For 19 single layers, mean nearest-neighbour distance, density of states near the Fermi level and work function were calculated with r2SCAN in VASP. The table sums up what came out.

```
crystal   mean nearest-neighbour distance (Å)  DOS within 0.2 eV of the Fermi level (states/eV per atom)  work function (eV)
VF3                                      1.95                                                       0.49                6.31
NbMoSe4                                  2.55                                                       0.51                5.66
In2Te3                                   2.93                                                       0.26                5.65
CrTe2                                    2.71                                                       0.43                5.56
TaWSe4                                   2.55                                                       0.44                5.44
Nb2PdSe6                                 2.53                                                       0.15                5.33
TaTeSe                                   2.66                                                       0.84                5.18
TiClO                                    2.15                                                       0.54                5.15
Hf3TaSe8                                 2.63                                                       0.37                4.97
TiBrO                                    2.20                                                       0.57                4.84
CdWMoO6                                  1.90                                                       0.33                4.70
WMoTe4                                   2.72                                                       0.12                4.66
V2PTe2                                   2.50                                                       0.62                4.63
ReWTe4                                   2.69                                                       0.31                4.54
TaTe2                                    2.80                                                       0.70                4.46
NiBi2Te4                                 2.90                                                       0.84                4.42
TiCl2                                    2.47                                                       0.74                4.10
ZrCl                                     2.64                                                       0.19                3.75
LiC12                                    1.50                                                       0.16                3.29
```

Knowing the density of states near the Fermi level of a crystal here tells you little about its mean nearest-neighbour distance.